Below are the band gaps of 9 crystals of space group P3m1. They come from PBE calculations in Quantum ESPRESSO. We used structures relaxed with PBE+D3(BJ). The mean atomic mass is not a calculated result. It follows from the formula.

```
crystal     band gap (eV)  mean atomic mass (u)
ZnHgSbI              0.00                   129
IrAsI                0.00                   131
SnSeS                0.72                    77
HfMoTeSe3            0.00                   106
Hf5Se8S2             0.31                   106
ZrHfSe3S             0.24                    90
Mo4TeSe3S4           0.29                    73
WMo3Se2S6            0.42                    68
Hf3SeS5              0.50                    86
```

For the 6 crystals that contain sulfur, the band gap averages 0.41 eV. The remaining crystals average 0.00 eV. A trend links the two properties. When the mean atomic mass is higher, the band gap is usually smaller. Compare SnSeS with WMo3Se2S6. The mean atomic mass of SnSeS is higher, at 77 u against 68 u. But its band gap is larger, at 0.72 eV against 0.42 eV.